# Results for films that contain oxygen: band gap, electron affinity and ionisation energy

This table holds the calculated band gap, electron affinity and ionisation energy of 6 films that contain oxygen. The calculations were done in the unnamed code at the HSE06+D3(BJ) level. The crystal structures had been relaxed with PBE before these calculations.

| crystal | crystal structure | film | band gap (eV) | electron affinity (eV) | ionisation energy (eV) |
|---|---|---|---|---|---|
| GaCuO2(10-10) | P6_3/mmc | 7.9 Å | 1.859 | 3.922 | 5.781 |
| InCuO2(11-20) | R-3m | 10.1 Å | 1.377 | 3.879 | 5.256 |
| ScInCdO4(11-20) | R3m | 3.5 Å | 3.264 | 3.703 | 6.966 |
| HfO2(001) | P2_1/c | 10.6 Å | 5.853 | 2.357 | 8.210 |
| NaNbO3(10-11) | R-3 | 8.9 Å | 5.314 | 2.201 | 7.515 |
| Rb2SnO2(100) | P2_12_12_1 | 5.9 Å | 2.608 | 0.730 | 3.338 |

On the whole, a larger band gap tends to come with a higher ionisation energy. This does not hold for Rb2SnO2(100) and GaCuO2(10-10). The band gap of Rb2SnO2(100) is larger (2.608 eV against 1.859 eV), but its ionisation energy of 3.338 eV is lower than the 5.781 eV of GaCuO2(10-10). Looking at the band gap column, the values range from 1.377 eV for InCuO2(11-20) up to 5.853 eV for HfO2(001).